## On the band gap and mean nearest-neighbour distance of crystals of space group P-1 that contain germanium

For 8 crystals of space group P-1 that contain germanium, the band gap and mean nearest-neighbour distance were calculated with PBEsol using VASP, and the results are gathered in the following table. The column of mean atomic masses stands apart from the rest, as these values follow from the formula rather than from the calculations.

```
crystal      band gap (eV)  mean nearest-neighbour distance (Å)  mean atomic mass (u)
Ba2Si3Ge               0.0                                2.679                  71.9
TiGeTe4O12             3.0                                1.898                  45.7
HfTiGe2O8              1.7                                1.913                  41.6
SrGe2O5                2.5                                1.869                  39.1
ZnGe2O5                2.0                                1.822                  36.3
Ti2GeSnO8              1.5                                1.929                  34.6
Ba3Ge2B6O16            4.3                                1.601                  32.5
MgGe2O5                2.6                                1.823                  31.2
```

Of all the crystals listed, Ba3Ge2B6O16 shows the largest band gap (4.3 eV), while the smallest band gap belongs to Ba2Si3Ge (0.0 eV). On the whole, crystals with a larger mean nearest-neighbour distance tend to have a smaller band gap, although the tendency is not without exceptions. An exception can be seen in TiGeTe4O12 compared with ZnGe2O5, since TiGeTe4O12 has a larger mean nearest-neighbour distance (1.898 Å as opposed to 1.822 Å) but a larger band gap (3.0 eV as opposed to 2.0 eV).

Whether all of these crystals can be prepared is not something these calculations reveal, and several of them exist so far only on paper.